## Band gap and bulk modulus in crystals that contain magnesium, calculated values

Each row gives one of 6 crystals that contain magnesium, with the band gap and bulk modulus calculated with PBEsol in GPAW.

```
crystal              band gap (eV)  bulk modulus (GPa)
MgNi2Sn (Heusler)             0.00              130.76
Lu2MgGa (Heusler)             0.00               62.27
MgZnCdSe3 (P3m1)              0.99               53.98
Mg4Ag4BiSb3 (P-43m)           0.00               66.13
SrMgS2 (P4/mmm)               1.60               61.07
MgZnSe2 (P3m1)                1.58               54.87
```

As a rule, the band gap is smaller where the bulk modulus is higher, with some exceptions. Compared with MgZnCdSe3, SrMgS2 has the higher bulk modulus (61.07 GPa against 53.98 GPa) and still the larger band gap (1.60 eV against 0.99 eV). With almost equal bulk modulus, 62.27 GPa for Lu2MgGa and 61.07 GPa for SrMgS2, the two differ clearly in band gap: 0.00 eV against 1.60 eV.